**Formation energy, static permittivity, lattice parameter b and lattice parameter c for a set of crystals of space group I2_12_12_1**

Calculations with r2SCAN in the unnamed plane-wave code give the formation energy, static permittivity, lattice parameter b and lattice parameter c for each of the 7 crystals of space group I2_12_12_1 in the table.

| crystal | formation energy (eV/atom) | static relative permittivity | b (Å) | c (Å) |
|---|---|---|---|---|
| LiGaSeS | -1.132 | 7.7 | 5.787 | 10.55 |
| MgSiAsP | -0.472 | 10.5 | 5.854 | 10.44 |
| MgSnAsP | -0.415 | 11.4 | 6.027 | 11.72 |
| SnSeS | -0.410 | 9.2 | 6.119 | 10.18 |
| MgGeAsP | -0.378 | 11.3 | 5.899 | 10.86 |
| ZnSiAsP | -0.335 | 11.9 | 5.506 | 10.70 |
| CdSiAsP | -0.243 | 12.9 | 5.843 | 10.71 |

The highest static permittivity belongs to CdSiAsP, at 12.9. The lowest static permittivity belongs to LiGaSeS, at 7.7. Crystals with a higher static permittivity tend to have a higher formation energy as well, though not without exception.

An exception can be seen in MgSiAsP and SnSeS. With a static permittivity of 10.5 against 9.2, MgSiAsP has the higher static permittivity, and still its formation energy is lower: -0.472 eV/atom against -0.410 eV/atom for SnSeS. If we take only the 3 crystals that contain silicon, the mean static permittivity is 11.8. The crystals outside this group give a mean of 9.9.